# Work function, mean nearest-neighbour distance, surface energy and density of states near the Fermi level of films with (100) faces

The table contains 8 films with (100) faces. For each crystal it shows the work function, mean nearest-neighbour distance, surface energy and density of states near the Fermi level, calculated with LDA in the unnamed code.

| crystal | crystal structure | film | work function (eV) | mean nearest-neighbour distance (Å) | surface energy (J/m²) | DOS within 0.2 eV of the Fermi level (states/eV per atom) |
|---|---|---|---|---|---|---|
| Si2Ge3C(100) | Imm2 | 5.5 Å | 5.115 | 2.044 | 1.334 | 0.4 |
| Nb2MoN3(100) | Cmcm | 13.1 Å | 4.147 | 2.114 | 2.889 | 0.4 |
| TiGe2(100) | Fddd | 4.9 Å | 4.877 | 2.394 | 1.263 | 0.5 |
| Cu3Pt(100) | P2/m | 8.4 Å | 5.245 | 2.440 | 2.342 | 0.5 |
| YIr2Si2(100) | I4/mmm | 10.0 Å | 4.651 | 2.475 | 2.452 | 0.5 |
| ThPd2Si2(100) | I4/mmm | 10.4 Å | 4.345 | 2.525 | 1.936 | 0.7 |
| TiW(100) | Cmmm | 6.3 Å | 4.065 | 2.591 | 3.149 | 1.7 |
| TaRe(100) | Cmmm | 11.0 Å | 4.274 | 2.630 | 3.866 | 0.8 |

The surface energy is highest for TaRe(100), at 3.866 J/m², and lowest for TiGe2(100), at 1.263 J/m². As a rule of thumb for this table, the larger the work function, the lower the surface energy. Not every pair of crystals follows it. Cu3Pt(100) and TiGe2(100) do not follow this tendency. Cu3Pt(100) has the larger work function (5.245 eV against 4.877 eV), but its surface energy is higher (2.342 J/m² against 1.263 J/m²). For the 3 crystals that contain silicon, the mean surface energy is 1.907 J/m², compared with 2.702 J/m² for the others.